**Crystals of three elements and their calculated volume per atom, effective electron mass and formation energy**

For 10 crystals of three elements, the table gives the volume per atom, effective electron mass and formation energy as obtained from PBEsol calculations carried out with SIESTA 5.4.2. No calculation enters the mean atomic mass. It follows from the formula of each crystal.

```
crystal                    volume per atom (Å³)  electron mass (mₑ)  formation energy (eV/atom)  mean atomic mass (u)
Cd5Se2S3 (R3m)                            25.74                 0.1                      -0.616                  81.6
Mg2TeSe (P4/mmm)                          23.54                 0.2                      -1.036                  63.8
ZnCdCl4 (I-4)                             27.39                 0.4                      -1.117                  53.3
Al6PN5 (Cm)                               11.91                 0.3                      -1.295                  21.9
KPbBr3 (cubic perovskite)                 40.55                 0.2                      -1.397                  97.2
SiSn3O8 (P3m1)                            25.88                 0.4                      -1.404                  42.7
Zn3CdO4 (Cm)                              12.81                 0.1                      -1.413                  46.6
In2Ge2O7 (C2/m)                           13.24                 0.2                      -1.605                  44.3
Mg4ZnO5 (C2/m)                             9.53                 0.3                      -2.577                  24.3
ScGaO3 (C2/m)                             11.79                 0.4                      -2.843                  32.5
```

The largest volume per atom in the table belongs to KPbBr3 (40.55 Å³), the smallest to Mg4ZnO5 (9.53 Å³). If the crystals are compared in pairs, the one with the higher mean atomic mass mostly has the larger volume per atom too. Cd5Se2S3 and ZnCdCl4 go against this trend. Cd5Se2S3 has the higher mean atomic mass of the two (81.6 u against 53.3 u), yet its volume per atom, 25.74 Å³, is smaller than that of ZnCdCl4, 27.39 Å³. Another case of this kind is Mg2TeSe compared with SiSn3O8. Although the mean atomic mass of Mg2TeSe (63.8 u) is higher than that of SiSn3O8 (42.7 u), the volume per atom of Mg2TeSe (23.54 Å³) is smaller than that of SiSn3O8 (25.88 Å³). Among the entries, 5 crystals contain oxygen. Their volume per atom averages 14.65 Å³, while the others average 25.83 Å³.